The following table contains calculated values of the formation energy and volume per atom for 17 crystals of space group Cm that contain boron. The calculations were carried out in VASP with PBEsol.

```
crystal	formation energy (eV/atom)	volume per atom (Å³)
Ga4B2As3N3	-0.0177	14.518
AlB6Sb3N4	-0.3676	12.058
In2B5Sb5P2	0.3402	18.701
In5BP3N3	0.1733	17.957
AlIn2B3As6	0.0951	19.324
AlInB10As12	0.1086	15.376
AlGa2BSb4	0.0983	25.786
Al6Ga4InBSb12	-0.0349	28.320
AlB5Sb2N4	-0.3394	13.849
VCrB2	-0.7403	8.486
V3MnAl2B4	-0.6108	9.731
Ga5BP3N3	-0.1565	14.238
AlGaIn2B2As6	-0.0380	20.927
TaV3B4	-0.8560	9.500
Al5BP3N3	-0.5294	13.824
AlB4As2N3	-0.3685	10.118
InB5As3N3	-0.1850	12.138
```

In this set, the volume per atom is largest for Al6Ga4InBSb12 and smallest for VCrB2, with values of 28.320 Å³ and 8.486 Å³. Crystals with a higher formation energy mostly have a larger volume per atom as well.

In5BP3N3 and Al6Ga4InBSb12 run against this tendency. Although In5BP3N3 has the higher formation energy (0.1733 eV/atom, compared with -0.0349 eV/atom for Al6Ga4InBSb12), its volume per atom of 17.957 Å³ is smaller than the 28.320 Å³ of Al6Ga4InBSb12. Along Al5BP3N3 13.824 Å³, Ga5BP3N3 14.238 Å³, In5BP3N3 17.957 Å³, where only one element moves down its group, each step is accompanied by a rise in the volume per atom. Taken together, the 3 crystals that contain vanadium give a mean volume per atom of 9.239 Å³, the remaining ones a mean of 16.938 Å³.